# Band gap and refractive index of crystals of three elements

The table below lists the band gap and refractive index of 7 crystals of three elements, calculated with PBEsol+D3(BJ) in Quantum ESPRESSO 7.5. Atomic positions and cells were taken from a prior relaxation with r2SCAN. No calculation lies behind the mean atomic mass, which is determined by the composition given in the formula.

```
crystal	structure	mean atomic mass (u)	band gap (eV)	long-wavelength refractive index
KMgF3	cubic perovskite	24	7.19	1.46
CsMgF3	cubic perovskite	43	6.82	1.58
Ba2SnO4	I4/mmm	65	2.75	2.09
Ba2GeO4	I4/mmm	59	2.50	2.13
Mg3ZnSe4	P-43m	57	2.05	2.31
Mg3ZnTe4	P-43m	81	1.78	2.53
Zn4SeS3	P-43m	55	1.72	2.54
```

The crystals fall in precisely opposite orders when they are sorted by refractive index and by band gap. A mean refractive index of 2.46 is found for the 3 crystals that contain zinc, compared with 1.81 for all other entries. Calculated band gaps from PBEsol+D3(BJ) usually come out smaller than the measured values.